The following table gives calculated values of substitution energy and maximum atomic spin moment for 13 point defects in crystals that contain manganese. All calculations used PBEsol and were run in VASP 6.6.1.

```
crystal    crystal structure                      defect  substitution energy (eV)  max. spin moment of an atom (μB)
MnMoB2O6                 R-3  Cr-doped, cell of 40 atoms                      -1.0                             4.324
MnAl2Cu               P4/mmm  Co-doped, cell of 32 atoms                      -0.7                             2.145
Sr2MnO4               I4/mmm  Cr-doped, cell of 28 atoms                      -0.4                             2.538
Mn3Sn               P6_3/mmc  Sb-doped, cell of 24 atoms                      -0.2                             1.663
MnPt8                 I4/mmm  Ni-doped, cell of 27 atoms                       0.1                             3.529
MnCuSb                 I-4m2  Ge-doped, cell of 24 atoms                       0.1                             3.809
MnFe2NiB2               Fmm2  Co-doped, cell of 36 atoms                       0.3                             2.140
BaMn2P2               I4/mmm  Se-doped, cell of 25 atoms                       0.3                             1.459
MnPdGe                 P-62m  Fe-doped, cell of 27 atoms                       0.3                             3.370
MnSnO3                   R3c  Ge-doped, cell of 40 atoms                       0.3                             4.330
MnGa4                  Im-3m  Sn-doped, cell of 30 atoms                       0.6                             1.235
MnGa2S4                  I-4  Pb-doped, cell of 35 atoms                       1.7                             4.163
Mn6Ni16P7              Fm-3m   C-doped, cell of 29 atoms                       2.8                             3.370
```

Reading down the substitution energy column, the highest value is that of C-doped Mn6Ni16P7, 2.8 eV, and the lowest value is that of Cr-doped MnMoB2O6, -1.0 eV. Within this set, the substitution energy does not follow the maximum atomic spin moment in any clear way. The 3 crystals that contain oxygen have a mean substitution energy of -0.4 eV. The others have a mean of 0.5 eV.